This log entry collects the densities of states near the Fermi level of 9 crystals that contain tungsten, calculated at the PBE level in VASP 6.6.1. Relaxation of the structures was done separately, with LDA, ahead of these runs. The column for mean atomic mass is fixed by each formula and was not calculated.

| crystal | mean atomic mass (u) | DOS within 0.2 eV of the Fermi level (states/eV per atom) |
|---|---|---|
| WMoSi4 (C2/m) | 65 | 0.08 |
| WMoSi3Ge (P4mm) | 73 | 0.09 |
| NbWCN (Pmn2_1) | 76 | 0.13 |
| WP2 (Cmc2_1) | 82 | 0.18 |
| NbWSi4 (C2/m) | 65 | 0.26 |
| RuWSi4 (C2/m) | 66 | 0.33 |
| HfTiW2Si4 (Pmm2) | 88 | 0.39 |
| WN (WC type) | 99 | 0.48 |
| AlCoW (P3_112) | 90 | 0.70 |

On the whole, density of states near the Fermi level and mean atomic mass rise together. Where the density of states near the Fermi level is higher, the mean atomic mass is mostly higher too. Not every pair follows the tendency. The density of states near the Fermi level of NbWSi4 is higher than that of WMoSi3Ge (0.26 states/eV per atom versus 0.09 states/eV per atom), while its mean atomic mass of 65 u is lower than the 73 u of WMoSi3Ge. AlCoW has the highest density of states near the Fermi level of the set, 0.70 states/eV per atom, while the lowest density of states near the Fermi level is that of WMoSi4, 0.08 states/eV per atom.